Listed here are 6 crystals of space group P6_3mc that contain phosphorus together with their lattice parameter a and density. The values were computed with PBE in GPAW 26.7.0. Unlike the other columns, the mean atomic mass was not calculated but derived from the formula.

```
crystal,mean atomic mass (u),a (Å),density (g/cm³)
CaIn2BiP,101.9,4.34,5.61
CaIn2SbP,84.5,4.29,4.84
CaIn2AsP,75.1,4.14,4.74
Ga3As2P,65.0,4.01,4.68
NaSnP,57.6,3.92,3.66
ScVSbP,62.2,3.64,5.52
```

In general, the lattice parameter a is larger where the mean atomic mass is higher. Against the tendency, ScVSbP shows a higher mean atomic mass than NaSnP (62.2 u against 57.6 u) together with a smaller lattice parameter a (3.64 Å against 3.92 Å). Averaged over the 3 crystals that contain indium, the lattice parameter a is 4.26 Å, against 3.86 Å for the remaining crystals. Not all of these crystals are known to be obtainable. Such calculations cannot decide this, and some exist only in calculation.